For 8 films that contain tin I calculated the work function and mean nearest-neighbour distance with AM05, using SIESTA. The results are in the table.

```
crystal          crystal structure                     film  work function (eV)  mean nearest-neighbour distance (Å)
CuAuSn(001)                      –  13 Å, Sn at the surface                4.38                                 2.70
Cu2Au2SnSb(001)                  –  13 Å, Sb at the surface                4.49                                 2.69
Cu2Au2SiSn(001)                  –  13 Å, Si at the surface                4.67                                 2.60
Ni2Au2SnSb(001)                  –  12 Å, Sb at the surface                4.51                                 2.65
NiCu2Sn(001)                  Cmcm                    6.5 Å                4.40                                 2.56
Ni2Au2SnPb(001)                  –  12 Å, Pb at the surface                3.91                                 2.66
Li2GaPd4Sn(110)                  –   9 Å, Ga at the surface                3.88                                 2.57
Li2ZnPd4Sn(110)                  –   9 Å, Zn at the surface                3.70                                 2.57
```

There is no clear tendency linking work function and mean nearest-neighbour distance among these entries. The 4 crystals that contain copper have a mean work function of 4.49 eV, the others one of 4.00 eV. Cu2Au2SiSn(001) has the largest work function in the table, 4.67 eV, and Li2ZnPd4Sn(110) has the smallest work function, 3.70 eV.